The table lists the maximum zone-centre phonon frequency without LO shift, density and volume per atom of 9 crystals of three elements, calculated with AM05 in SIESTA.

| crystal | max. phonon at Γ, no LO shift (cm⁻¹) | density (g/cm³) | volume per atom (Å³) |
|---|---|---|---|
| MgV2O6 (C2/m) | 998.3 | 3.16 | 12.97 |
| Na2Cd3Te4 (P-43m) | 234.0 | 4.90 | 33.65 |
| AgInTe2 (I-42d) | 165.2 | 5.83 | 34.06 |
| InPbI3 (Cmcm) | 106.6 | 5.83 | 40.02 |
| Zn3SnO4 (P3m1) | 545.7 | 5.86 | 13.41 |
| ZnGeN2 (R3m) | 761.4 | 5.91 | 11.66 |
| LaAl3Hg (I4mm) | 360.5 | 6.58 | 21.23 |
| CdSiBi2 (I-42d) | 297.6 | 6.85 | 33.83 |
| NaBiO2 (C2/c) | 368.5 | 7.18 | 15.26 |

Crystals with a higher maximum zone-centre phonon frequency without LO shift mostly have a smaller volume per atom. One exception is MgV2O6 compared with ZnGeN2. Its maximum zone-centre phonon frequency without LO shift is higher (998.3 cm⁻¹ against 761.4 cm⁻¹), while its volume per atom is larger (12.97 Å³ against 11.66 Å³). The volume per atom ranges from 11.66 Å³ for ZnGeN2 up to 40.02 Å³ for InPbI3.